**Outward shift of the neighbours and defect formation energy across point defects in crystals that contain germanium**

The table lists the outward shift of the neighbours and defect formation energy of 9 point defects in crystals that contain germanium, calculated with LDA in SIESTA 5.4.2.

| crystal | crystal structure | defect | mean outward shift of neighbours (Å) | defect formation energy (eV) |
|---|---|---|---|---|
| GaTlGe2Te2 | R3m | Ga vacancy, cell of 23 atoms | -0.48 | 1.9 |
| Zn4SiGeO8 | I-4 | O vacancy (next to 1 Si), cell of 27 atoms | -0.14 | 5.5 |
| Ge2Sb2Te5 | P-3m1 | Sb-on-Te antisite (next to 6 Ge), cell of 36 atoms | -0.08 | 0.6 |
| SiGeO4 | Cmmm | Si-on-Ge antisite, −2.25% biaxial strain in the (001) plane, cell of 24 atoms | -0.07 | -3.7 |
| Ge2SeS | – | S-on-Se antisite, sheet, cell of 36 atoms | -0.04 | -0.4 |
| SiGe5N8 | R-3m | N vacancy (next to 4 Ge), cell of 27 atoms | -0.03 | 3.4 |
| Zn3GeO4 | R3m | Zn vacancy (3-fold site), cell of 31 atoms | 0.02 | 1.7 |
| Mg2Ge | antifluorite | Mg-on-Ge antisite, cell of 24 atoms | 0.06 | 3.3 |
| Ge2SnS3 | P3m1 | Ge vacancy (site 2 of 2), cell of 23 atoms | 0.09 | 0.7 |

In this set the defect formation energy does not follow the outward shift of the neighbours in any clear way. Each defect is neutral, and its energy counts atoms as exchanged with the pure elements.